Crystals of space group I-42m that contain oxygen and their formation energy, volume per atom and band gap

For 15 crystals of space group I-42m that contain oxygen, the table gives the formation energy, volume per atom and band gap. The calculations used PBEsol as implemented in VASP. Unlike the other columns, the mean atomic mass comes from the formula, not from the calculations.

| crystal | mean atomic mass (u) | formation energy (eV/atom) | volume per atom (Å³) | band gap (eV) |
|---|---|---|---|---|
| Pd4Se3O | 84.8 | −0.262 | 18.4 | 0.000 |
| Ba6TiSiO10 | 58.9 | −2.958 | 17.0 | 2.897 |
| BaSrZr2O6 | 50.3 | −3.393 | 14.2 | 3.504 |
| Cu2HgSnO4 | 63.8 | −0.685 | 13.7 | 0.000 |
| Zn3CdO4 | 46.6 | −1.353 | 12.8 | 0.199 |
| LaTi2O6 | 36.7 | −3.006 | 12.6 | 0.000 |
| LiScZr2O6 | 33.0 | −3.097 | 12.3 | 3.082 |
| KNb2AlO6 | 34.8 | −2.342 | 11.6 | 0.000 |
| NaTi2BiO6 | 42.4 | −2.505 | 11.3 | 2.162 |
| HfSn3O8 | 55.2 | −2.144 | 11.3 | 1.767 |
| KScRu2O6 | 38.2 | −1.665 | 11.2 | 0.000 |
| NaScRu2O6 | 36.6 | −1.674 | 10.9 | 0.000 |
| ZrNb2SnO8 | 43.6 | −2.550 | 10.8 | 0.000 |
| ZrHf2SiO8 | 50.4 | −3.427 | 10.5 | 4.192 |
| ZrTi3O8 | 30.2 | −3.177 | 10.1 | 2.487 |

Although NaTi2BiO6 and ZrNb2SnO8 have similar formation energies, −2.505 eV/atom and −2.550 eV/atom, their band gaps of 2.162 eV and 0.000 eV are clearly different. There is a tendency for the band gap to decrease as the formation energy increases. An exception is HfSn3O8. Its formation energy is higher than that of LaTi2O6 (−2.144 eV/atom against −3.006 eV/atom), but its band gap is larger: 1.767 eV against 0.000 eV. The 5 crystals that contain zirconium have a mean band gap of 2.653 eV. The others have a mean of 0.703 eV.